# Calculated maximum zone-centre phonon frequency without LO shift, longitudinal speed of sound and transverse speed of sound for crystals of space group R3m

The table below lists the maximum zone-centre phonon frequency without LO shift, longitudinal speed of sound and transverse speed of sound of 15 crystals of space group R3m, calculated with PET-OMAD-S in UPET 0.3.1.

```
crystal,"max. phonon at Γ, no LO shift (cm⁻¹)",longitudinal speed of sound (km/s),transverse speed of sound (km/s)
Hg4Te3Se,159.8,2.7,1.2
TiCdAs2,302.7,3.1,1.5
GaIn3Sb4,200.9,3.5,1.9
Zn3Hg2SeS4,329.9,4.0,2.0
AlGa3Sb4,317.4,4.0,2.3
MgZnSeS,345.5,4.8,2.4
Al4InSb5,325.1,4.3,2.4
TiNbN2,558.3,7.0,2.9
GaBSbP,681.1,5.6,3.2
Al3In2P5,446.9,6.0,3.2
Al4As3P,430.4,6.0,3.3
GaAlP2,444.2,6.3,3.5
Si7Ge,497.6,7.4,4.2
Si9C,730.8,8.3,4.7
Zr2Ti2CN3,639.3,8.2,4.8
```

The highest transverse speed of sound in the table is found for Zr2Ti2CN3 (4.8 km/s), and the lowest transverse speed of sound for Hg4Te3Se (1.2 km/s). On the whole, transverse speed of sound increases along with longitudinal speed of sound: where the longitudinal speed of sound is higher, the transverse speed of sound is usually higher too. An exception is found for TiNbN2 and Al4As3P: TiNbN2 has the higher longitudinal speed of sound of the two (7.0 km/s against 6.0 km/s), yet its transverse speed of sound is lower (2.9 km/s against 3.3 km/s).